We calculated the formation energy and volume per atom of 12 crystals that contain praseodymium with PBE in VASP, and the results are listed below. Unlike the other columns, the mean atomic mass needs no calculation: it comes straight from the formula.

```
crystal        structure  formation energy (eV/atom)  mean atomic mass (u)  volume per atom (Å³)
Pr5NiPb3        P6_3/mcm                       -0.51                 153.9                  30.8
PrInCoSn3           Cmmm                       -0.29                 111.8                  24.5
Pr2CrGa2            C2/m                       -0.29                  94.7                  24.2
Pr4Ga6In6Co        Im-3m                       -0.46                 101.8                  22.8
PrCr2Sb         I4_1/amd                        0.21                  91.7                  22.7
PrMg2NiAu         P4/nmm                       -0.29                  89.0                  21.3
PrTl6Ni2Cu4         Cmm2                        0.11                 133.8                  19.4
Pr3Al4Co4           Cmcm                       -0.23                  69.7                  19.0
Pr2Cr3Fe12Sn2       R-3m                        0.15                  70.8                  14.9
PrTmMn7P4         Pmn2_1                       -0.66                  62.9                  14.3
PrFe2Co3Si3         Cmcm                       -0.48                  57.1                  14.1
PrTiFe11            Imm2                       -0.03                  61.8                  13.3
```

The volume per atom ranges from 13.3 Å³ for PrTiFe11 up to 30.8 Å³ for Pr5NiPb3. On the whole, crystals with a larger volume per atom also have a higher mean atomic mass, though not every pair follows this. Not every crystal fits, though. Pr2CrGa2 has a larger volume per atom than PrTl6Ni2Cu4 (24.2 Å³ against 19.4 Å³), yet a lower mean atomic mass (94.7 u against 133.8 u). These results do not show whether each crystal can be made. Some of them exist only on paper so far.